**Ionisation energy, band gap and electron affinity of films that contain zinc**

The ionisation energy, band gap and electron affinity tabulated here were calculated for 6 films that contain zinc. The calculations used PBE+D4 and were run in CP2K. Note on method: the structures were relaxed with PBE ahead of, and independently of, the calculations reported here.

```
crystal,crystal structure,film,ionisation energy (eV),band gap (eV),electron affinity (eV)
Zn5Se3S2(100),I-4m2,6.0 Å,5.641,2.0,3.596
ZnHgTeSe(11-20),R3m,4.4 Å,5.336,1.8,3.504
ZnO(10-10),wurtzite,8.5 Å,5.897,1.1,4.833
ZnHgO2(110),Cmmm,6.1 Å,5.531,0.2,5.346
ZnCdO2(11-20),P3m1,3.4 Å,5.903,1.5,4.379
ZnCdHg2S4(010),Cm,10.3 Å,5.808,1.1,4.709
```

Crystals with a larger electron affinity tend, on the whole, to have a smaller band gap. One departure from the trend involves Zn5Se3S2(100) and ZnHgTeSe(11-20). The electron affinity is 3.596 eV for Zn5Se3S2(100) and 3.504 eV for ZnHgTeSe(11-20), whereas the band gap is 2.0 eV and 1.8 eV respectively, so the band gap of Zn5Se3S2(100) is larger despite its larger electron affinity.

Among the crystals that contain oxygen, 3 in all, the mean band gap comes to 0.9 eV, whereas the other entries give a mean of 1.6 eV. In terms of band gap, Zn5Se3S2(100) (2.0 eV) and ZnHgO2(110) (0.2 eV) mark the two ends of the range.